17 crystals that contain boron listed. Their density and longitudinal speed of sound were calculated with r2SCAN, run in the unnamed code. Not computed: mean atomic mass. It is fixed by the formula.

| crystal | structure | mean atomic mass (u) | density (g/cm³) | longitudinal speed of sound (km/s) |
|---|---|---|---|---|
| GaAg2BTeSe3 | P1 | 82.6 | 5.9 | 3.56 |
| GaBSb2 | P3m1 | 81.0 | 5.8 | 4.77 |
| LaRu3B2 | P6/mmm | 77.3 | 9.5 | 6.15 |
| GaAg2BSe4 | I-4 | 76.5 | 5.8 | 3.87 |
| AlB2SbAs2 | P3m1 | 53.4 | 4.8 | 6.30 |
| Zr2BC | P-3m1 | 51.3 | 6.2 | 7.42 |
| AlIn2BP4 | Cm | 48.9 | 4.0 | 6.02 |
| VWB4 | Pmma | 46.3 | 9.3 | 7.84 |
| LuB2C2 | P4/mbm | 44.1 | 7.6 | 6.96 |
| MoB2 | P6/mmm | 39.2 | 7.4 | 8.56 |
| TaV2B6 | R-3m | 38.6 | 7.7 | 8.90 |
| ZrB2 | P6/mmm | 37.6 | 6.1 | 9.62 |
| Ni2BC | C2/m | 35.1 | 7.2 | 6.82 |
| ScNbB4 | P6/mmm | 30.2 | 5.3 | 10.41 |
| TiB | I4_1/amd | 29.3 | 4.6 | 10.26 |
| YB2C2 | P4/mbm | 26.9 | 4.4 | 9.04 |
| MgB2 | P6/mmm | 15.3 | 2.7 | 11.01 |

MgB2 has the highest longitudinal speed of sound in the table, 11.01 km/s. GaAg2BTeSe3 has the lowest, 3.56 km/s. Crystals with a higher longitudinal speed of sound mostly have a lower mean atomic mass. Not without exceptions. Compare VWB4 and Ni2BC. VWB4 has the higher longitudinal speed of sound, 7.84 km/s against 6.82 km/s. But its mean atomic mass is higher, 46.3 u against 35.1 u.